# Shear modulus, Debye temperature and minimum optical phonon frequency in crystals of space group Pmm2, computed values

We ran PBE calculations in CP2K for 9 crystals of space group Pmm2. The table shows the resulting shear modulus, Debye temperature and minimum optical phonon frequency.

```
crystal   shear modulus (GPa)  elastic Debye temperature (K)  min. optical phonon at Γ (cm⁻¹)
GeSn2Pb                 18.68                          176.9                               33
AlGaSbAs                33.85                          301.4                               65
AlGaSbP                 37.00                          341.0                               91
Al4SbAs3                37.44                          356.4                               69
Ta2SiGe                 53.00                          281.1                              122
TiVGe2                  54.17                          385.0                               81
PdIrSi2                 77.61                          376.2                              108
TaNbP2                 122.35                          491.0                              121
TaNbN2                 226.59                          659.8                              202
```

The shear modulus is highest for TaNbN2 (226.59 GPa) and lowest for GeSn2Pb (18.68 GPa). Crystals with a higher Debye temperature tend to have a higher shear modulus as well.

The trend is not strict. For AlGaSbP the Debye temperature is 341.0 K, for Ta2SiGe it is 281.1 K. So AlGaSbP has the higher Debye temperature. But the shear modulus of AlGaSbP (37.00 GPa) is lower than that of Ta2SiGe (53.00 GPa). Of the crystals listed, 3 contain tantalum. Their shear modulus averages 133.98 GPa, against 43.12 GPa for the others.